## Calculated formation energy and volume per atom of crystals of space group P6_3/mmc

Calculations with PBE in VASP 6.6.1 gave the formation energy and volume per atom shown here. The set covers 11 crystals of space group P6_3/mmc.

| crystal | formation energy (eV/atom) | volume per atom (Å³) |
|---|---|---|
| NaSb | 0.30 | 37.5 |
| Er9MnW4 | 0.22 | 24.0 |
| Al3In6Co3Ge | 0.05 | 18.0 |
| SrMg2 | -0.10 | 31.3 |
| CuS | -0.20 | 17.3 |
| Hf9CrW3As | -0.24 | 20.0 |
| Lu2In3Fe | -0.25 | 23.2 |
| Ca3MnAl2Si3 | -0.30 | 22.2 |
| SrCuP | -0.84 | 21.1 |
| AlAuO2 | -1.89 | 11.5 |
| Ba3SrNb2O9 | -2.94 | 17.0 |

A higher formation energy usually goes with a larger volume per atom in this table. Al3In6Co3Ge goes against this. Its formation energy is higher than that of Lu2In3Fe (0.05 eV/atom against -0.25 eV/atom). Yet its volume per atom is smaller (18.0 Å³ against 23.2 Å³).

One more exception concerns CuS and Ca3MnAl2Si3. The formation energy is -0.20 eV/atom for CuS and -0.30 eV/atom for Ca3MnAl2Si3, so it is higher for CuS. The volume per atom is 17.3 Å³ for CuS and 22.2 Å³ for Ca3MnAl2Si3. So CuS has the smaller volume per atom here as well. Group 1: the 3 crystals that contain strontium, mean formation energy -1.29 eV/atom. Group 2: all others, mean formation energy -0.29 eV/atom.